### Computed formation energy, volume per atom and minimum optical phonon frequency for a set of crystals of space group I4/mmm

Values of formation energy, volume per atom and minimum optical phonon frequency are given for 6 crystals of space group I4/mmm. They were obtained from r2SCAN calculations run in the unnamed plane-wave code.

```
crystal   formation energy (eV/atom)  volume per atom (Å³)  min. optical phonon at Γ (cm⁻¹)
VAl3                          −0.341                14.439                            228.9
Al3W2                          0.074                15.320                            112.2
Nb8Cr                          0.068                17.305                            109.9
MnCo5Pd2                      −0.040                12.462                             87.6
AlAu2                         −0.310                16.389                             86.7
RuMo2                          0.218                15.149                            101.4
```

The data show no systematic dependence of minimum optical phonon frequency on volume per atom. No crystal in the table exceeds VAl3 in minimum optical phonon frequency (228.9 cm⁻¹), and none falls below AlAu2 (86.7 cm⁻¹).